# Band gap on the k-point mesh and net spin moment per atom of crystals that contain oxygen, computed values

For 7 crystals that contain oxygen, the band gap on the k-point mesh and net spin moment per atom given here were obtained from PBE+U calculations carried out with VASP 6.6.1. Zero stands for any gap under 0.1 eV.

| crystal | gap on the k-point mesh (eV) | net moment per atom (μB) |
|---|---|---|
| Lu2MnCoO6 (P2_1/c) | 1.46 | 0.60 |
| Mg2CrGaO5 (P6_3/mmc) | 2.53 | 0.33 |
| V2Cr2O5F7 (C2) | 0.94 | 0.31 |
| BaNb2Ni2O9 (Cmc2_1) | 0.00 | 0.14 |
| Mg2Co2Ir2O9 (P-3c1) | 0.00 | 0.13 |
| ZrV6Pb2O18 (P1) | 1.47 | 0.00 |
| Ba4V6MoO16 (Fmm2) | 1.38 | 0.00 |

The values give no clear sign that the net spin moment per atom depends on the band gap on the k-point mesh here. Similar band gaps on the k-point mesh, 1.46 eV for Lu2MnCoO6 and 1.47 eV for ZrV6Pb2O18, go here with distinctly different net spin moments per atom, 0.60 μB and 0.00 μB.